Calculated mean nearest-neighbour distance, density of states near the Fermi level and surface energy of films with (10-10) faces that contain yttrium

The table below gives mean nearest-neighbour distance, density of states near the Fermi level and surface energy for 6 films with (10-10) faces that contain yttrium. All values were obtained from r2SCAN calculations carried out in the unnamed code.

<table>
<tr><th>crystal</th><th>crystal structure</th><th>film</th><th>mean nearest-neighbour distance (Å)</th><th>DOS within 0.2 eV of the Fermi level (states/eV per atom)</th><th>surface energy (J/m²)</th></tr>
<tr><td>YTaC2(10-10)</td><td>R-3m</td><td>3.8 Å</td><td>1.96</td><td>0.669</td><td>2.86</td></tr>
<tr><td>YZrN2(10-10)</td><td>R-3m</td><td>9.5 Å</td><td>2.19</td><td>0.350</td><td>2.63</td></tr>
<tr><td>Y2CO(10-10)</td><td>R-3m</td><td>6.0 Å</td><td>2.23</td><td>0.402</td><td>2.21</td></tr>
<tr><td>YGaPt2(10-10)</td><td>P6_3/mmc</td><td>11.3 Å</td><td>2.64</td><td>0.464</td><td>1.84</td></tr>
<tr><td>YMgAg(10-10)</td><td>P-62m</td><td>19.6 Å</td><td>2.91</td><td>0.880</td><td>1.24</td></tr>
<tr><td>Y(10-10)</td><td>hcp</td><td>18.7 Å</td><td>3.52</td><td>1.798</td><td>1.02</td></tr>
</table>

A higher density of states near the Fermi level is mostly accompanied by a larger mean nearest-neighbour distance in this set, though not in every case. YTaC2(10-10) runs against this trend. Its density of states near the Fermi level is higher than that of Y2CO(10-10) (0.669 states/eV per atom against 0.402 states/eV per atom), yet its mean nearest-neighbour distance is smaller (1.96 Å against 2.23 Å). The values of the density of states near the Fermi level span a range between YZrN2(10-10), at 0.350 states/eV per atom, and Y(10-10), at 1.798 states/eV per atom.